The table lists 12 crystals of space group I4/mcm together with their maximum zone-centre phonon frequency without LO shift, minimum optical phonon frequency, formation energy and mean nearest-neighbour distance, calculated with SevenNet-0 in SevenNet.

```json
[
  {"crystal": "KTlF4", "max. phonon at Γ, no LO shift (cm⁻¹)": 409.3, "min. optical phonon at Γ (cm⁻¹)": -45.45, "formation energy (eV/atom)": -2.165, "mean nearest-neighbour distance (Å)": 2.252},
  {"crystal": "MgTiO3", "max. phonon at Γ, no LO shift (cm⁻¹)": 860.0, "min. optical phonon at Γ (cm⁻¹)": -260.45, "formation energy (eV/atom)": -2.740, "mean nearest-neighbour distance (Å)": 2.002},
  {"crystal": "LaLuO3", "max. phonon at Γ, no LO shift (cm⁻¹)": 739.7, "min. optical phonon at Γ (cm⁻¹)": -216.14, "formation energy (eV/atom)": -3.477, "mean nearest-neighbour distance (Å)": 2.227},
  {"crystal": "Th2Zn", "max. phonon at Γ, no LO shift (cm⁻¹)": 175.9, "min. optical phonon at Γ (cm⁻¹)": 50.02, "formation energy (eV/atom)": -0.159, "mean nearest-neighbour distance (Å)": 3.058},
  {"crystal": "ZnSnO3", "max. phonon at Γ, no LO shift (cm⁻¹)": 867.6, "min. optical phonon at Γ (cm⁻¹)": -286.37, "formation energy (eV/atom)": -1.244, "mean nearest-neighbour distance (Å)": 2.088},
  {"crystal": "YAlO3", "max. phonon at Γ, no LO shift (cm⁻¹)": 766.4, "min. optical phonon at Γ (cm⁻¹)": -159.08, "formation energy (eV/atom)": -3.304, "mean nearest-neighbour distance (Å)": 1.983},
  {"crystal": "CuIr2", "max. phonon at Γ, no LO shift (cm⁻¹)": 347.2, "min. optical phonon at Γ (cm⁻¹)": -55.77, "formation energy (eV/atom)": 0.334, "mean nearest-neighbour distance (Å)": 2.418},
  {"crystal": "KGaF4", "max. phonon at Γ, no LO shift (cm⁻¹)": 575.5, "min. optical phonon at Γ (cm⁻¹)": -96.71, "formation energy (eV/atom)": -2.595, "mean nearest-neighbour distance (Å)": 1.981},
  {"crystal": "LaScO3", "max. phonon at Γ, no LO shift (cm⁻¹)": 708.8, "min. optical phonon at Γ (cm⁻¹)": -172.76, "formation energy (eV/atom)": -3.521, "mean nearest-neighbour distance (Å)": 2.162},
  {"crystal": "ScAlO3", "max. phonon at Γ, no LO shift (cm⁻¹)": 904.0, "min. optical phonon at Γ (cm⁻¹)": -274.32, "formation energy (eV/atom)": -3.120, "mean nearest-neighbour distance (Å)": 1.931},
  {"crystal": "LaAlO3", "max. phonon at Γ, no LO shift (cm⁻¹)": 730.1, "min. optical phonon at Γ (cm⁻¹)": -54.74, "formation energy (eV/atom)": -3.344, "mean nearest-neighbour distance (Å)": 2.042},
  {"crystal": "AlGaO3", "max. phonon at Γ, no LO shift (cm⁻¹)": 1188.4, "min. optical phonon at Γ (cm⁻¹)": -312.37, "formation energy (eV/atom)": -2.046, "mean nearest-neighbour distance (Å)": 1.908}
]
```

The maximum zone-centre phonon frequency without LO shift and the minimum optical phonon frequency tend to move in opposite directions across the table. The tendency does not hold for LaAlO3 and KGaF4. With a maximum zone-centre phonon frequency without LO shift of 730.1 cm⁻¹, LaAlO3 exceeds KGaF4 (575.5 cm⁻¹), but the minimum optical phonon frequency of LaAlO3, -54.74 cm⁻¹, is higher than that of KGaF4, -96.71 cm⁻¹. Averaged over the 8 crystals that contain oxygen, the minimum optical phonon frequency is -217.03 cm⁻¹, compared with -36.98 cm⁻¹ for the others.

Negative values among the phonon frequencies in the table stand for imaginary frequencies, and these mark the structure as unstable in its present form.